For 10 point defects in crystals that contain oxygen, the gap between filled and empty levels and maximum atomic spin moment listed here were calculated with mBEEF, using VASP 6.6.1. Structural relaxation preceded these calculations and was done with r2SCAN.

| crystal | crystal structure | defect | gap between filled and empty levels (eV) | max. spin moment of an atom (μB) |
|---|---|---|---|---|
| Mg2VO3 | Immm | S-doped, cell of 36 atoms | 2.2 | 2.603 |
| BiFeO3 | R3c | Cr-doped, cell of 40 atoms | 1.7 | 3.975 |
| LiLa2FeO6 | R-3 | Ru-doped, cell of 40 atoms | 0.7 | 2.457 |
| SrRu2O6 | P-31m | Ir-doped, cell of 27 atoms | 0.6 | 1.793 |
| InGaZnO4 | R3m | Au-doped, cell of 28 atoms | 0.4 | 0.481 |
| LiNbO3 | R3c | Si-doped, cell of 40 atoms | 0.1 | 0.420 |
| ZnGeO3 | Pnma | Ga-doped, cell of 40 atoms | 0.0 | 0.054 |
| LiO | P6_3/mmc | 2.78% As | 0.0 | 0.337 |
| ZnSiO3 | R-3 | Au-doped, cell of 40 atoms | 0.0 | 0.523 |
| ZnO | rock salt | Zn vacancy, cell of 31 atoms | 0.0 | 0.140 |

Where the gap between filled and empty levels is larger, the maximum atomic spin moment is usually larger too. One exception is Si-doped LiNbO3: its gap between filled and empty levels is larger than that of Au-doped ZnSiO3 (0.1 eV against 0.0 eV), yet its maximum atomic spin moment, 0.420 μB, is smaller than that of Au-doped ZnSiO3, 0.523 μB. On average, the gap between filled and empty levels is 0.1 eV for the 4 crystals that contain zinc, against 0.9 eV for the rest.